Results for indium-doped crystals: change in volume per atom and substitution energy

The values below were calculated, not measured. They cover change in volume per atom and substitution energy for 9 indium-doped crystals and were obtained with PBEsol in the unnamed code.

| crystal | crystal structure | defect | change in volume (%) | substitution energy (eV) |
|---|---|---|---|---|
| ZnCu2GeSe4 | I-42m | In-doped, cell of 32 atoms | 2.450 | 0.64 |
| Sr2TiFeO6 | P4/mmm | In-doped, cell of 40 atoms | 2.360 | 6.46 |
| SiC | zinc blende | In-doped, cell of 54 atoms | 1.800 | 4.47 |
| TiZnO3 | R3c | In-doped, cell of 40 atoms | 1.361 | 1.20 |
| ZnCdHgTe3 | P3m1 | In-doped, −2.4% biaxial strain in the (0001) plane, cell of 24 atoms | 1.217 | 0.32 |
| CdS | R3m | In-doped, −0.75% biaxial strain in the (111) plane, cell of 32 atoms | 0.768 | 0.77 |
| Sr4SnO6 | R-3c | In-doped, cell of 44 atoms | 0.177 | 2.49 |
| Si3Sn | R-3m | In-doped, cell of 32 atoms | −0.113 | 0.36 |
| CaCu2O3 | Pmmn | In-doped, cell of 48 atoms | −0.933 | 3.21 |

The substitution energy ranged from 0.32 eV for In-doped ZnCdHgTe3 to 6.46 eV for In-doped Sr2TiFeO6. Across these crystals, the substitution energy showed no clear dependence on the change in volume per atom. Of the crystals listed, 3 contain zinc. Their mean substitution energy was 0.72 eV, that of the others 2.96 eV. All defects were treated as neutral, with energies referred to atoms exchanged with the pure elements.